Listed here are 8 crystals of space group Cm with their formation energy and mean nearest-neighbour distance. All values were calculated with LDA in Quantum ESPRESSO.

```
crystal,formation energy (eV/atom),mean nearest-neighbour distance (Å)
SiGePb2O6,-1.7750,1.8649
MgZn2O3,-2.1084,1.9445
TiVO4,-3.0539,1.8107
Hf3Nb3CrN7,-1.6489,2.1108
SiPbO3,-2.1326,1.8184
Al5GaSb3P3,-0.2642,2.4267
Cu5Mo,0.1837,2.4723
Mg2Ti3SnO10,-3.0628,1.9001
```

Of all entries, Cu5Mo has the largest mean nearest-neighbour distance (2.4723 Å) and TiVO4 the smallest (1.8107 Å). Where the formation energy is higher, the mean nearest-neighbour distance is in most cases larger too. One case against the tendency: SiPbO3, with a higher formation energy than Mg2Ti3SnO10 (−2.1326 eV/atom against −3.0628 eV/atom), has a mean nearest-neighbour distance of 1.8184 Å, which is smaller than the 1.9001 Å of Mg2Ti3SnO10.